# Screening of crystals of three elements by effective electron mass and band gap

This table brings together the effective electron mass and band gap of 16 crystals of three elements. The numbers come from calculations with r2SCAN+D3(BJ) in the unnamed plane-wave code. One column, the mean atomic mass, is simply worked out from the formula rather than calculated.

```
crystal    structure  electron mass (mₑ)  band gap (eV)  mean atomic mass (u)
Bi4Sb2Te9       C2/m               0.125          0.604                148.52
GaIn3Se4          Pm               0.128          0.847                 91.26
BiSbSe3         C2/m               0.187          0.714                113.53
Zr3HfS8        P-4m2               0.226          1.169                 59.05
ZnSiN2          P3m1               0.267          1.253                 30.37
ScGa3O6          R32               0.311          3.947                 35.01
Na6CdBr8       Fm-3m               0.432          3.980                 59.31
Lu2Si2O7      P2_1/m               0.447          5.735                 47.10
MgH6C2        P2_1/c               0.470          4.108                  6.04
ZrZnO3          C2/m               0.483          3.832                 40.92
ZnSi2H6       P2_1/c               0.496          2.788                 14.18
Si3CN4            Pm               0.522          1.260                 19.04
Sc3AlN4           Pm               0.566          1.330                 27.23
SiC3N4            Pm               0.726          1.776                 15.02
BaSr5O6        P-62m               0.727          3.354                 55.95
TeH8C13         P2/c               6.737          2.263                 13.26
```

On the whole, the mean atomic mass and the effective electron mass run against each other: where the mean atomic mass is higher, the effective electron mass tends to be smaller. Not every crystal fits, though. BaSr5O6 has a mean atomic mass of 55.95 u against 6.04 u for MgH6C2, but its effective electron mass, at 0.727 mₑ, is larger than the 0.470 mₑ of MgH6C2. Splitting the table helps here: crystals that contain hydrogen (3 of them) average 2.568 mₑ in effective electron mass, the remaining ones 0.396 mₑ.